Calculated bulk modulus, maximum zone-centre phonon frequency without LO shift and Young's modulus of crystals that contain nickel

So far I have finished 6 crystals that contain nickel. The table shows their bulk modulus, maximum zone-centre phonon frequency without LO shift and Young's modulus, all calculated with SevenNet-0 in SevenNet.

<table>
<tr><th>crystal</th><th>structure</th><th>bulk modulus (GPa)</th><th>max. phonon at Γ, no LO shift (cm⁻¹)</th><th>Young's modulus (GPa)</th></tr>
<tr><td>Co3NiCu</td><td>R3m</td><td>218.14</td><td>275.51</td><td>150.15</td></tr>
<tr><td>NiPd3</td><td>Cu3Au type</td><td>191.42</td><td>196.51</td><td>157.80</td></tr>
<tr><td>NiAgRu2</td><td>P4mm</td><td>189.59</td><td>323.84</td><td>114.79</td></tr>
<tr><td>CoNi2PtSi8</td><td>Cm</td><td>153.54</td><td>357.45</td><td>42.19</td></tr>
<tr><td>FeCoNi2</td><td>Pmm2</td><td>148.50</td><td>263.54</td><td>129.64</td></tr>
<tr><td>CoNiF4</td><td>Cmmm</td><td>92.22</td><td>428.55</td><td>71.24</td></tr>
</table>

- I find the highest maximum zone-centre phonon frequency without LO shift for CoNiF4, at 428.55 cm⁻¹, and the lowest maximum zone-centre phonon frequency without LO shift for NiPd3, at 196.51 cm⁻¹.
- As far as I can see, the Young's modulus tends to run against the maximum zone-centre phonon frequency without LO shift: where the maximum zone-centre phonon frequency without LO shift is higher, the Young's modulus is usually lower.
- The trend does not hold for Co3NiCu and FeCoNi2. Although the maximum zone-centre phonon frequency without LO shift of Co3NiCu is higher (275.51 cm⁻¹ compared with 263.54 cm⁻¹), its Young's modulus of 150.15 GPa is higher than the 129.64 GPa of FeCoNi2.